This table reports calculated density of states near the Fermi level and distance to the site's neighbours for 8 point defects in crystals that contain boron. The calculations were made with PBEsol in VASP.

| crystal | crystal structure | defect | DOS within 0.4 eV of the Fermi level (states/eV per atom) | mean distance to neighbours (Å) |
|---|---|---|---|---|
| ZrTaB4 | P6/mmm | W-doped, cell of 24 atoms | 0.280 | 2.47 |
| WB2 | P6_3/mmc | Cl-doped, cell of 48 atoms | 0.304 | 2.28 |
| FeCoB2 | Amm2 | Mn-doped, cell of 24 atoms | 0.733 | 2.12 |
| B7P2N5 | R3m | 14.3% Si | 0.111 | 2.10 |
| B2PN | P3m1 | Te-doped, cell of 48 atoms | 0.067 | 2.08 |
| LaB6 | Pm-3m | 8.33% Al | 0.146 | 2.02 |
| InB2AsP2 | I-4m2 | C-doped, cell of 30 atoms | 0.130 | 1.64 |
| AlFe2B2 | Cmmm | 25% N | 0.625 | 1.47 |

The distance to the site's neighbours does not follow the density of states near the Fermi level in any evident way here. The 3 crystals that contain phosphorus have a mean density of states near the Fermi level of 0.103 states/eV per atom, and the others one of 0.418 states/eV per atom.